For 8 crystals of the NiAs type, the minimum optical phonon frequency, lattice parameter a and density were calculated with PBE in the unnamed code, and the results are collected below. The mean atomic mass needs no calculation of the crystal, since it follows from the formula alone.

| crystal | mean atomic mass (u) | min. optical phonon at Γ (cm⁻¹) | a (Å) | density (g/cm³) |
|---|---|---|---|---|
| PtBi | 202.03 | 66.1 | 4.4306 | 14.2 |
| AuSn | 157.84 | 48.3 | 4.4141 | 11.0 |
| RhSn | 110.81 | 135.7 | 3.9545 | 9.4 |
| CoSn | 88.82 | 133.7 | 4.0591 | 8.4 |
| GaN | 41.87 | −46.3 | 3.0052 | 7.0 |
| CdSe | 95.69 | 51.9 | 4.0634 | 6.6 |
| GaSn | 94.22 | 83.1 | 4.3888 | 6.3 |
| NiP | 44.83 | 101.3 | 3.4450 | 5.9 |

Crystals with a higher mean atomic mass tend to have a larger lattice parameter a as well. RhSn and GaSn provide a counterexample. The mean atomic mass of RhSn is higher (110.81 u against 94.22 u), but the lattice parameter a of RhSn is smaller (3.9545 Å against 4.3888 Å). A mean lattice parameter a of 4.2041 Å belongs to the 4 crystals that contain tin, and one of 3.7360 Å to all the others.

The phonon frequencies are listed in the table, where an imaginary frequency appears as a negative value. A structure with such a value is not stable in this form.